### Band gap and volume per atom across crystals that contain copper

Table of band gap and volume per atom for 15 crystals that contain copper. The calculations were done in GPAW with r2SCAN+D3(BJ). Mean atomic mass comes straight from the formula, not from the calculations.

```
crystal     structure  band gap (eV)  mean atomic mass (u)  volume per atom (Å³)
AlGaCu2Se4        I-4           1.05                  67.5                 21.45
CuAsPCl          P3m1           0.54                  51.2                 18.61
CdCu2SiTe4      I-42m           0.78                  97.2                 27.40
CuAu2Ge3        P-3m1           0.00                 112.6                 17.81
NbCuSe2O7        Cmcm           0.31                  38.8                 13.13
GaCuSe2         I-42d           0.63                  72.8                 21.56
Al2CuAgTe4        I-4           1.65                  92.0                 28.45
BaCuTeF        P4/nmm           1.19                  86.9                 22.57
CuI         rock salt           0.00                  95.2                 22.93
InCuO            Cmme           0.00                  64.8                 17.08
CuSbPCl          P3m1           0.69                  62.9                 20.90
CuBiPCl          P3m1           0.64                  84.7                 21.39
AlCuTe2          P3m1           0.00                  86.4                 27.08
AlCuTe2         I-42d           1.77                  86.4                 26.91
Cu2O            Pn-3m           0.80                  47.7                 12.78
```

- Of all crystals in the table, Al2CuAgTe4 has the largest volume per atom (28.45 Å³) and Cu2O the smallest volume per atom (12.78 Å³).
- Volume per atom and mean atomic mass tend to go up together here: where the volume per atom is larger, the mean atomic mass is mostly higher as well.
- Compare AlCuTe2 (P3m1) with CuAu2Ge3: volume per atom is 27.08 Å³ and 17.81 Å³, mean atomic mass is 86.4 u and 112.6 u. So AlCuTe2 (P3m1) has the larger volume per atom but the lower mean atomic mass.
- Splitting the table: the 3 crystals that contain oxygen average 14.33 Å³ in volume per atom, the rest 23.09 Å³.